### Elastic constant C44, maximum zone-centre phonon frequency without LO shift and transverse speed of sound: crystals that contain zirconium

Below are 11 crystals that contain zirconium, each with its elastic constant C44, maximum zone-centre phonon frequency without LO shift and transverse speed of sound as calculated with PET-OMat-S in UPET 0.3.1. Some of these crystals exist only on paper, and calculations like these do not tell whether all of them can be made.

| crystal | structure | C44 (GPa) | max. phonon at Γ, no LO shift (cm⁻¹) | transverse speed of sound (km/s) |
|---|---|---|---|---|
| ZrCuPb2 | P4/nmm | 3 | 156 | 1.11 |
| ZrRu2Si2 | I4/mmm | 68 | 476 | 3.24 |
| ZrAl2 | cubic Laves | 80 | 473 | 4.32 |
| ZrCrN2 | P-6 | 89 | 662 | 3.86 |
| Zr5SiN8 | F-43m | 100 | 780 | 4.12 |
| ZrHfN2 | I4_1/amd | 103 | 487 | 3.58 |
| ZrC | rock salt | 145 | 360 | 4.87 |
| Zr4HfN5 | R-3m | 159 | 511 | 3.92 |
| Zr2NbCN2 | P3m1 | 165 | 594 | 4.37 |
| ZrTi2CN2 | P3m1 | 167 | 621 | 5.16 |
| ZrNb2CN2 | P3m1 | 173 | 585 | 4.20 |

The transverse speed of sound ranges from 1.11 km/s for ZrCuPb2 up to 5.16 km/s for ZrTi2CN2. Crystals with a higher elastic constant C44 mostly have a higher transverse speed of sound too.

ZrHfN2 and ZrAl2 go against this. ZrHfN2 has the higher elastic constant C44, 103 GPa to 80 GPa, while its transverse speed of sound of 3.58 km/s is lower than the 4.32 km/s of ZrAl2. A further exception is ZrNb2CN2 compared with ZrC. By elastic constant C44, ZrNb2CN2 comes out ahead with 173 GPa against 145 GPa. Its transverse speed of sound is nonetheless lower, 4.20 km/s against 4.87 km/s. The 4 crystals that contain carbon have a mean transverse speed of sound of 4.65 km/s. The others average 3.45 km/s.